## Computed lattice parameter a and minimum optical phonon frequency of selected crystals of space group P-4m2

We calculated the lattice parameter a and minimum optical phonon frequency of 17 crystals of space group P-4m2 with PET-OMAD-S+D3(BJ), using UPET. The results are collected in the table. Mind that the mean atomic mass is not calculated here. It is fixed by the chemical formula.

```
crystal,a (Å),mean atomic mass (u),min. optical phonon at Γ (cm⁻¹)
GaInSb2,4.40,107.0,39.9
Cd2TeSe,4.40,107.8,30.0
GaAlSb2,4.29,85.1,55.8
In2AsP,4.19,83.9,54.1
Al2SbAs,4.14,62.7,73.1
Ga2SbAs,4.11,84.0,65.2
GaInAs2,4.10,83.6,47.3
AlGa2InAs4,4.03,72.6,46.0
AlInP2,3.97,50.9,83.8
GaInP2,3.95,61.6,67.2
GaBSb2,3.92,81.0,77.8
Al2AsP,3.91,40.0,102.1
Ga2AsP,3.88,61.3,75.3
Be2TeS,3.68,44.4,145.7
GaBAs2,3.62,57.6,102.0
LuTaO4,3.49,70.0,-62.9
GaInN2,3.32,53.1,139.1
```

- The minimum optical phonon frequency ranges from −62.9 cm⁻¹ for LuTaO4 to 145.7 cm⁻¹ for Be2TeS.
- Crystals with a higher mean atomic mass mostly have a lower minimum optical phonon frequency.
- One exception is GaAlSb2. Its mean atomic mass is higher than that of LuTaO4 (85.1 u against 70.0 u), and still its minimum optical phonon frequency, at 55.8 cm⁻¹, is higher than that of LuTaO4, at −62.9 cm⁻¹.

Read the phonon frequencies in the table with care. A negative value denotes an imaginary frequency, and this tells us that the structure is not stable in this form.